Calculated formation energy and volume per atom of crystals that contain gallium

Listed below are 8 crystals that contain gallium together with their formation energy and volume per atom. Each value is the result of an LDA calculation performed in GPAW 26.7.0.

| crystal | structure | formation energy (eV/atom) | volume per atom (Å³) |
|---|---|---|---|
| Mn3GaC | Pm-3m | -0.1304 | 10.36 |
| GaInAg2Te4 | Fmm2 | -0.2028 | 30.16 |
| SrHfGa10Fe2 | Pmmm | -0.3294 | 16.23 |
| GaB2P3 | I-4m2 | -0.2331 | 13.93 |
| LiGaNi | P-62m | -0.2931 | 11.93 |
| Al3Ga5Sb4As4 | Cm | -0.2198 | 25.05 |
| Ga2O3 | R-3 | -2.1138 | 10.19 |
| GaTe | P-6m2 | -0.3070 | 28.65 |

Of the crystals in the table, Mn3GaC has the highest formation energy at -0.1304 eV/atom, and Ga2O3 the lowest at -2.1138 eV/atom. For the crystals listed, the formation energy gives no reliable indication of the volume per atom. LDA usually gives volumes slightly smaller than measured, and therefore densities that are slightly too high. Calculations of this kind do not establish whether all of these crystals can be synthesised, and some of them exist only on paper.